The table lists the mean nearest-neighbour distance and surface energy of 7 films that contain silicon, calculated with MACE-MPA-0+D3(BJ) in MACE 0.3.16.

| crystal | crystal structure | film | mean nearest-neighbour distance (Å) | surface energy (J/m²) |
|---|---|---|---|---|
| SiGeO4(100) | P-42_1m | 4.4 Å | 1.6781 | 0.8 |
| SnSiO4(010) | Cmmm | 6.5 Å | 1.8659 | 1.3 |
| ZrSiO4(110) | I4_1/amd | 9.4 Å | 1.7276 | 1.5 |
| ZnSiN2(11-20) | P3m1 | 4.6 Å | 1.7578 | 1.7 |
| W2MoSi6(001) | C222 | 6.6 Å | 2.5513 | 2.6 |
| CoIrSi2(001) | P2_1 | 9.2 Å | 2.3582 | 2.6 |
| TiNiSi(110) | half-Heusler | 5.9 Å | 2.3121 | 2.7 |

The mean nearest-neighbour distance of W2MoSi6(001) is the largest in the table, at 2.5513 Å, and that of SiGeO4(100) the smallest, at 1.6781 Å. As a tendency, a larger mean nearest-neighbour distance goes with a higher surface energy. W2MoSi6(001) and TiNiSi(110) run against this: W2MoSi6(001) has the larger mean nearest-neighbour distance (2.5513 Å against 2.3121 Å), yet its surface energy is lower, 2.6 J/m² against 2.7 J/m².